## A comparison of band gap and electron affinity across films that contain oxygen

For 12 films that contain oxygen, the band gap and electron affinity were calculated with LDA, using SIESTA, and the results are collected in the following table. Prior to these calculations, all structures were relaxed with r2SCAN.

```
crystal            crystal structure    film  band gap (eV)  electron affinity (eV)
MgHf2O5(001)                    Cmcm  10.4 Å          3.790                   1.818
Na3BiO4(100)                   I-42m  10.5 Å          0.840                   4.981
SrBi2O6(11-20)                 P-31m   5.6 Å          0.793                   6.363
ScInO3(11-20)                    R3m   6.8 Å          2.297                   4.048
YAlO3(11-20)                    R-3c   7.9 Å          3.991                   2.684
SnSiO4(110)                   C222_1  10.2 Å          2.450                   6.147
KNa2AsO4(100)                  I-42m  11.5 Å          3.179                   3.086
Ga2O3(100)                      C2/m   6.0 Å          2.103                   5.226
MgZn2Cd3O6(10-10)               P31m  10.1 Å          0.959                   4.934
Al4GeO8(001)                    C2/m   7.6 Å          1.764                   5.158
Au2O3(010)                      Fdd2  12.8 Å          0.204                   6.689
Ge2N2O(110)                   Cmc2_1   4.9 Å          1.943                   4.805
```

In general, the band gap decreases as the electron affinity increases, although the correspondence is not strict. SnSiO4(110) departs from this trend. Its electron affinity is larger than that of MgZn2Cd3O6(10-10) (6.147 eV against 4.934 eV), yet its band gap is larger (2.450 eV against 0.959 eV). Of the crystals listed, YAlO3(11-20) has the largest band gap, at 3.991 eV, and Au2O3(010) the smallest band gap, at 0.204 eV.